This table gathers calculated values of the band gap and surface energy for 8 films that contain magnesium. All of them come from PBEsol calculations run in GPAW.

| crystal | crystal structure | film | band gap (eV) | surface energy (J/m²) |
|---|---|---|---|---|
| MgAl2(10-11) | P-3m1 | 10.1 Å | 0.00 | 0.81 |
| LaMgAg2(110) | Heusler | 5.0 Å | 0.00 | 0.85 |
| MgCd2HgSe4(010) | Cm | 8.6 Å | 1.41 | 0.33 |
| MgNi2Sn(110) | Heusler | 10.8 Å | 0.00 | 1.19 |
| Mg2AsI(11-20) | R3m | 8.8 Å | 1.35 | 0.30 |
| MgHg2(110) | I4/mmm | 10.8 Å | 0.00 | 0.39 |
| MgIn2(010) | C2/m | 8.7 Å | 0.00 | 0.68 |
| Mg2SnS3(010) | Immm | 5.5 Å | 2.01 | 0.21 |

In general, a higher surface energy goes along with a smaller band gap in these crystals, with some exceptions. The tendency does not hold for MgCd2HgSe4(010) and Mg2AsI(11-20). Here the crystal with the higher surface energy is MgCd2HgSe4(010) (0.33 J/m² against 0.30 J/m²), but the band gap of MgCd2HgSe4(010) (1.41 eV) is larger than that of Mg2AsI(11-20) (1.35 eV). Looking at the surface energy column, MgNi2Sn(110) stands at the top with 1.19 J/m², whereas Mg2SnS3(010), at 0.21 J/m², has the lowest surface energy of the table.